Here we have calculated the density of states near the Fermi level and change in volume per atom for 10 point defects in crystals that contain silicon, using HSEsol as the method and the unnamed code as the program, and collected the results in a table.

<table>
<tr><th>crystal</th><th>crystal structure</th><th>defect</th><th>DOS within 0.4 eV of the Fermi level (states/eV per atom)</th><th>change in volume (%)</th></tr>
<tr><td>CoSi2</td><td>fluorite</td><td>Mo-doped, cell of 24 atoms</td><td>0.177</td><td>2.778</td></tr>
<tr><td>FeCo2Si</td><td>Heusler</td><td>Pt-doped, cell of 32 atoms</td><td>0.114</td><td>2.642</td></tr>
<tr><td>Hf5Si3</td><td>P6_3/mcm</td><td>Sb-doped, cell of 32 atoms</td><td>0.372</td><td>1.429</td></tr>
<tr><td>PtSi</td><td>Pnma</td><td>6.25% Zr</td><td>0.220</td><td>1.307</td></tr>
<tr><td>AlCo2Si2</td><td>P-3m1</td><td>Cu-doped, cell of 30 atoms</td><td>0.185</td><td>1.153</td></tr>
<tr><td>WSi2</td><td>I4/mmm</td><td>Na-doped, cell of 48 atoms</td><td>0.097</td><td>0.908</td></tr>
<tr><td>NiSi2</td><td>fluorite</td><td>Be-doped, cell of 24 atoms</td><td>0.233</td><td>0.577</td></tr>
<tr><td>Zr5Si3</td><td>P6_3/mcm</td><td>Al-doped, cell of 48 atoms</td><td>0.362</td><td>0.524</td></tr>
<tr><td>Pd2Si</td><td>P-62m</td><td>Cu-doped, cell of 27 atoms</td><td>0.137</td><td>-0.685</td></tr>
<tr><td>Pt2Si</td><td>I4/mmm</td><td>Mn-doped, cell of 24 atoms</td><td>0.139</td><td>-1.854</td></tr>
</table>

Reading down the column, we find that the change in volume per atom is largest for Mo-doped CoSi2, at 2.778 %, and smallest for Mn-doped Pt2Si, at -1.854 %. It is worth checking whether the density of states near the Fermi level and the change in volume per atom are related, but in this table there is no clear connection between them. The mean change in volume per atom is 2.191 % for the 3 crystals that contain cobalt and 0.315 % for the crystals that remain.